**Calculated formation energy, density, elastic constant C12 and density of states near the Fermi level for crystals that contain arsenic**

The following formation energy, density, elastic constant C12 and density of states near the Fermi level values were obtained from VASP 6.6.1 calculations with PBEsol. The set comprised 13 crystals that contain arsenic.

```
crystal     structure  formation energy (eV/atom)  density (g/cm³)  C12 (GPa)  DOS within 0.2 eV of the Fermi level (states/eV per atom)
BaTaAsO2       P4/mmm                       -1.90              8.0     139.11                                                      0.218
YAs         rock salt                       -1.59              5.7      24.01                                                      0.118
Cs2AgAsCl6     P4/mmm                       -1.23              4.0      22.68                                                      0.124
Al3AsN2          P3m1                       -0.78              3.8      61.01                                                      0.205
Li5TiAs2N      P4/mmm                       -0.75              3.4      36.22                                                      0.154
NbAs2          I4/mmm                       -0.47              8.2     110.58                                                      0.465
ZrZn4As2P2     P4/mmm                       -0.27              5.4      49.39                                                      0.184
AlAs        NiAs type                       -0.26              4.7      61.73                                                      0.206
AlB4As2P3         R3m                       -0.15              3.7      44.80                                                      0.072
GaAlAs2          R-3m                       -0.13              5.5      65.18                                                      0.500
Ga2InBi2As      I-4m2                        0.01              6.8      28.26                                                      0.126
WAs            I4_1md                        0.11             13.4     199.40                                                      0.628
In2BAsP2         P3m1                        0.16              4.9      61.03                                                      0.084
```

Of all entries, WAs had the highest elastic constant C12 (199.40 GPa) and Cs2AgAsCl6 the lowest (22.68 GPa). As a rule, where the density of states near the Fermi level was higher, the elastic constant C12 was higher too. The trend did not hold for Li5TiAs2N compared with In2BAsP2. Although Li5TiAs2N had the higher density of states near the Fermi level (0.154 states/eV per atom versus 0.084 states/eV per atom), its elastic constant C12 (36.22 GPa) was lower than that of In2BAsP2 (61.03 GPa).